# Crystals that contain zinc: minimum direct gaps

Here we look at 13 crystals that contain zinc. Their minimum direct gaps were calculated with LDA, using GPAW 26.7.0, and are given in the table. The structures we used were relaxed beforehand with a different method, PBEsol. We did not need any calculation for the mean atomic mass, because it comes straight from the formula.

```
crystal      structure  mean atomic mass (u)  minimum direct gap (eV)
ZnBeCd2Se4        Pmm2                 76.89                      1.0
ZnIn2S4         spinel                 60.47                      1.2
MgZn2O3          P-3m1                 33.84                      1.9
V2ZnO6            C2/m                 29.25                      2.2
ZnCdGePbO6          R3                 55.36                      0.6
HfZnO3             R-3                 58.37                      4.2
MgZnGe2O6           R3                 33.09                      3.1
K6ZnS4          P6_3mc                 38.93                      1.9
ZnSiO3            C2/m                 28.29                      2.8
ZnCdTe2           P3m1                108.25                      0.6
V2ZnO6              C2                 29.25                      2.6
MgZn2Pb3Te6       P3m1                128.52                      0.9
Mg3ZnO4          Pm-3m                 25.29                      3.4
```

We split the table into the 3 crystals that contain cadmium and the others. The mean minimum direct gap is 0.7 eV for the first group and 2.4 eV for the second. When we compare the minimum direct gap with the mean atomic mass, we see that a larger minimum direct gap usually comes with a lower mean atomic mass.

One case that goes against this is HfZnO3 compared with V2ZnO6 (C2/m). With a minimum direct gap of 4.2 eV against 2.2 eV, HfZnO3 has the larger minimum direct gap, but its mean atomic mass of 58.37 u is higher than the 29.25 u of V2ZnO6 (C2/m). ZnBeCd2Se4 and ZnCdGePbO6 also break the pattern: ZnBeCd2Se4 has the larger minimum direct gap (1.0 eV against 0.6 eV), yet its mean atomic mass of 76.89 u is higher than the 55.36 u of ZnCdGePbO6.